Calculated values of elastic constant C13 and Young's modulus for crystals of space group R-3

For 14 crystals of space group R-3, I calculated the elastic constant C13 and Young's modulus with PET-OMat-S as implemented in UPET. The results are collected in the following table.

```json
[
  {"crystal": "RbAgC2N2", "C13 (GPa)": 11.6, "Young's modulus (GPa)": 9.45},
  {"crystal": "Cr2Te3", "C13 (GPa)": 19.5, "Young's modulus (GPa)": 62.72},
  {"crystal": "MgTiSe3", "C13 (GPa)": 36.8, "Young's modulus (GPa)": 63.36},
  {"crystal": "LiFePO4", "C13 (GPa)": 41.7, "Young's modulus (GPa)": 60.31},
  {"crystal": "TiFeBi2O6", "C13 (GPa)": 52.1, "Young's modulus (GPa)": 110.12},
  {"crystal": "ZnFeC2O6", "C13 (GPa)": 59.0, "Young's modulus (GPa)": 133.80},
  {"crystal": "Li2NbSbO6", "C13 (GPa)": 94.6, "Young's modulus (GPa)": 226.42},
  {"crystal": "Li2MoGeO6", "C13 (GPa)": 95.3, "Young's modulus (GPa)": 252.51},
  {"crystal": "La2CrAlO6", "C13 (GPa)": 99.2, "Young's modulus (GPa)": 247.34},
  {"crystal": "Li2TaSbO6", "C13 (GPa)": 104.7, "Young's modulus (GPa)": 245.11},
  {"crystal": "Li2TaAsO6", "C13 (GPa)": 115.4, "Young's modulus (GPa)": 273.56},
  {"crystal": "Li2TaPO6", "C13 (GPa)": 134.0, "Young's modulus (GPa)": 306.91},
  {"crystal": "TiTa6", "C13 (GPa)": 150.4, "Young's modulus (GPa)": 91.99},
  {"crystal": "TaW6", "C13 (GPa)": 205.3, "Young's modulus (GPa)": 317.44}
]
```

- TaW6 has the highest elastic constant C13 in the table, at 205.3 GPa, while the lowest elastic constant C13, 11.6 GPa, belongs to RbAgC2N2.
- The Young's modulus and the elastic constant C13 mostly rise together in this table: a higher Young's modulus usually goes with a higher elastic constant C13.
- The tendency does not hold for Li2MoGeO6 and TiTa6. The Young's modulus of Li2MoGeO6 is higher (252.51 GPa, against 91.99 GPa for TiTa6). Its elastic constant C13 is lower (95.3 GPa, against 150.4 GPa).